Using MACE with MACE-MPA-0, I calculated the formation energy, Young's modulus and elastic constant C12 of 9 crystals of space group Fm-3m, and these are the values.

| crystal | formation energy (eV/atom) | Young's modulus (GPa) | C12 (GPa) |
|---|---|---|---|
| Cs2ScInH6 | -0.18 | 46.60 | 10 |
| GaPt7 | -0.24 | 167.87 | 210 |
| Cs2KScH6 | -0.36 | 32.10 | 7 |
| Mg2Sc6N | -0.44 | 68.71 | 58 |
| Ba2ScNbSe6 | -1.41 | 39.57 | 31 |
| Ba2LiBrO6 | -1.54 | 110.78 | 66 |
| K2NbRuO6 | -1.96 | 209.66 | 81 |
| Ca2LiReO6 | -2.38 | 113.82 | 77 |
| Ba2YNbO6 | -3.19 | 174.90 | 76 |

The elastic constant C12 ranges from 7 GPa for Cs2KScH6 to 210 GPa for GaPt7. In general, where the Young's modulus is higher, the elastic constant C12 tends to be higher too.

This does not hold for Cs2ScInH6 and Ba2ScNbSe6. With 46.60 GPa against 39.57 GPa, Cs2ScInH6 has the higher Young's modulus, yet its elastic constant C12 is lower: 10 GPa against 31 GPa. The mean elastic constant C12 is 26 GPa for the 4 crystals that contain scandium and 102 GPa for the remaining ones.